# The surface energy and band gap of films that contain sulfur from calculation

For each of 17 films that contain sulfur, the table gives the surface energy and band gap as calculated with PBEsol in Quantum ESPRESSO 7.5.

| crystal | crystal structure | film | surface energy (J/m²) | band gap (eV) |
|---|---|---|---|---|
| Li2S(110) | antifluorite | 16.0 Å | 0.58 | 3.38 |
| Mg5SeS4(11-20) | R3m | 8.1 Å | 0.59 | 3.00 |
| Mg4CdS5(100) | I-4m2 | 4.0 Å | 0.51 | 2.90 |
| MgZn2CdS4(11-20) | R3m | 5.9 Å | 0.50 | 2.43 |
| SrCa4S5(11-20) | R-3m | 8.1 Å | 0.94 | 2.23 |
| RbAuS(100) | Cmcm | 13.2 Å | 0.19 | 1.85 |
| Zn2TeS(11-20) | R3m | 6.1 Å | 0.33 | 1.72 |
| Cd5TeSe2S2(100) | I-4m2 | 6.5 Å | 0.37 | 1.14 |
| InCuSeS(11-20) | P3m1 | 4.0 Å | 0.31 | 1.06 |
| CdHg2S3(11-20) | P3m1 | 8.3 Å | 0.28 | 0.95 |
| MgPbSeS(11-20) | R3m | 6.0 Å | 0.62 | 0.89 |
| InCd2CuS4(100) | I-42m | 11.3 Å | 0.94 | 0.82 |
| Cu2SiSeS2(010) | Imm2 | 22.0 Å | 0.38 | 0.32 |
| In2CS(11-20) | P3m1 | 5.7 Å | 0.92 | 0.20 |
| Sn2TeS(11-20) | R-3m | 6.4 Å | 0.51 | 0.00 |
| PbS(110) | rock salt | 14.6 Å | 0.51 | 0.00 |
| NiS(001) | rock salt | 9.3 Å | 0.58 | 0.00 |

In this table, the band gap and the surface energy show no clear relation. The mean surface energy is 0.72 J/m² for the 3 crystals that contain indium and 0.49 J/m² for all other crystals in the table.